Crystals that contain zinc: effective hole mass, effective electron mass and minimum direct gap

For 11 crystals that contain zinc, the effective hole mass, effective electron mass and minimum direct gap listed here come from calculations with PBEsol, carried out in VASP. The crystal structures used here had previously been brought to equilibrium with PBE. Unlike the other columns, the mean atomic mass needs no calculation of this kind, since it comes straight from the formula.

| crystal | structure | hole mass (mₑ) | electron mass (mₑ) | minimum direct gap (eV) | mean atomic mass (u) |
|---|---|---|---|---|---|
| Ti2ZnGeO6 | R3 | 4.9 | 1.7 | 1.938 | 33 |
| Zn2SiSnO6 | R3 | 2.8 | 0.2 | 1.782 | 37 |
| ScZnInO4 | R3m | 2.0 | 0.2 | 1.695 | 41 |
| ZnCdP4 | F222 | 0.8 | 0.3 | 1.517 | 50 |
| ZnPbSeS | P3m1 | 0.8 | 0.7 | 0.935 | 96 |
| MgZn2CdO4 | P-42m | 0.4 | 0.2 | 0.720 | 41 |
| Li2ZnSnSe4 | I-4 | 0.4 | 0.2 | 1.421 | 64 |
| CdZnS2 | P3m1 | 0.4 | 0.1 | 1.184 | 60 |
| MgZn2Se3 | Pmm2 | 0.3 | 0.1 | 1.391 | 65 |
| Zn2GeSnN4 | Pc | 0.3 | 0.1 | 0.737 | 47 |
| MgZn3CdTe5 | R3m | 0.2 | 0.1 | 0.750 | 97 |

At one end of the range stands Ti2ZnGeO6, whose effective hole mass of 4.9 mₑ is the largest here. At the other end is MgZn3CdTe5, with 0.2 mₑ. As a rule, crystals with a larger effective electron mass here also have a larger effective hole mass, though the pattern is not without exceptions.

Not every crystal follows suit. Although ZnCdP4 exceeds Zn2SiSnO6 in effective electron mass, with 0.3 mₑ against 0.2 mₑ, its effective hole mass of 0.8 mₑ is smaller than that of Zn2SiSnO6, which is 2.8 mₑ. A mean effective hole mass of 2.5 mₑ for the 4 crystals that contain oxygen stands against 0.5 mₑ for all the others.